Films that contain selenium: density of states near the Fermi level and work function

The table below lists density of states near the Fermi level and work function for 15 films that contain selenium. All values were calculated with PBE in GPAW 26.7.0. The crystal structures had been relaxed beforehand with PBEsol, a different method from the one used here.

<table>
<tr><th>crystal</th><th>crystal structure</th><th>film</th><th>DOS within 0.2 eV of the Fermi level (states/eV per atom)</th><th>work function (eV)</th></tr>
<tr><td>AgSe(110)</td><td>zinc blende</td><td>8.3 Å</td><td>0.9</td><td>5.64</td></tr>
<tr><td>PtTeSe(11-20)</td><td>P3m1</td><td>5.9 Å</td><td>0.3</td><td>5.08</td></tr>
<tr><td>Ti3BSe2(100)</td><td>–</td><td>10 Å, B at the surface</td><td>0.7</td><td>4.97</td></tr>
<tr><td>CuSe2(100)</td><td>Pnnm</td><td>12.4 Å</td><td>0.5</td><td>4.96</td></tr>
<tr><td>NiCuSe2S2(110)</td><td>P2/m</td><td>11.6 Å</td><td>0.6</td><td>4.96</td></tr>
<tr><td>CdSe(110)</td><td>rock salt</td><td>9.9 Å</td><td>0.2</td><td>4.85</td></tr>
<tr><td>TlNi2Se2(101)</td><td>I4/mmm</td><td>11.0 Å</td><td>0.8</td><td>4.77</td></tr>
<tr><td>Ti3Se2S(100)</td><td>–</td><td>10 Å, S at the surface</td><td>0.8</td><td>4.70</td></tr>
<tr><td>TiSe(100)</td><td>Pnma</td><td>9.6 Å</td><td>0.8</td><td>4.61</td></tr>
<tr><td>SnTeSe(11-20)</td><td>P3m1</td><td>8.3 Å</td><td>0.5</td><td>4.58</td></tr>
<tr><td>Cr3Te2Se(10-10)</td><td>–</td><td>10 Å, Se at the surface</td><td>0.6</td><td>4.52</td></tr>
<tr><td>VSe(10-10)</td><td>NiAs type</td><td>6.3 Å</td><td>1.0</td><td>4.45</td></tr>
<tr><td>TaPbSe2(11-20)</td><td>P-6m2</td><td>5.1 Å</td><td>0.6</td><td>4.34</td></tr>
<tr><td>TiSnSe(11-20)</td><td>P3m1</td><td>6.7 Å</td><td>0.8</td><td>4.20</td></tr>
<tr><td>ScSe(001)</td><td>rock salt</td><td>5.4 Å</td><td>0.5</td><td>3.38</td></tr>
</table>

Density of states near the Fermi level and work function don't seem to be related here in any clear way. For work function, AgSe(110) is at the top with 5.64 eV. ScSe(001) is at the bottom with 3.38 eV.